Table of net spin moment per atom and density of states near the Fermi level for films that contain ruthenium

This table collects calculated net spin moment per atom and density of states near the Fermi level for 6 films that contain ruthenium, obtained with PBE in CP2K. A prior relaxation with PBEsol provided the crystal structures for these calculations.

| crystal | crystal structure | film | net moment per atom (μB) | DOS within 0.2 eV of the Fermi level (states/eV per atom) |
|---|---|---|---|---|
| Mn5Fe3Ru2B10(100) | – | 7 Å, Ru at the surface | 0.780 | 0.4 |
| CoRuSi2(001) | P2_1 | 9.1 Å | 0.000 | 0.5 |
| TiRuO4(100) | Cmmm | 6.5 Å | 0.000 | 0.7 |
| Al6Ni5Cu4Ru5(110) | – | 10 Å, Cu at the surface | 0.000 | 0.8 |
| AlCoRu(100) | I4mm | 7.1 Å | 0.491 | 0.9 |
| FeRu2Pb(110) | Heusler | 4.4 Å | 0.661 | 1.5 |

In this table, density of states near the Fermi level and net spin moment per atom show no clear relation.